Volumes per atom of crystals that contain titanium

For 15 crystals that contain titanium, the table gives volumes per atom as calculated with PBE+U in VASP. Mean atomic masses are taken from the formulas, not from the calculations.

```
crystal,structure,mean atomic mass (u),volume per atom (Å³)
TiSiO4,Pmn2_1,23.32,9.5
Ti2MnNiO6,R3,30.54,10.8
K2Ti7Mn2O19,C2/m,27.57,12.2
Ti2V2Sb2O11,C2/m,36.30,12.3
SrTi2Co2O8,R-3,33.02,12.4
La2TiMnO7,Cmc2_1,44.78,12.6
Ba3TiCr2O9,P6_3/mmc,47.19,13.1
Ba3Ti2MnO9,P6_3/mmc,47.11,13.2
BaTiO3,Pm,46.64,13.4
EuTiGe3O9,P-6c2,40.12,14.6
Eu3TiO5,I4/mcm,64.86,15.4
Ti4TeS3,P-6m2,51.91,17.0
CsTiMnF6,Imma,38.86,17.8
Ti4TeSe3,P-6m2,69.50,18.9
Cs6TiVO7,Pc,67.22,25.1
```

The volume per atom mostly rises with the mean atomic mass: a higher mean atomic mass tends to mean a larger volume per atom. One exception is Ba3TiCr2O9. Its mean atomic mass is higher than that of CsTiMnF6, 47.19 u against 38.86 u, but its volume per atom is smaller, 13.1 Å³ against 17.8 Å³. The volume per atom is largest for Cs6TiVO7 and smallest for TiSiO4, at 25.1 Å³ and 9.5 Å³. For the 12 crystals that contain oxygen, the mean volume per atom is 13.7 Å³. For the rest it is 17.9 Å³.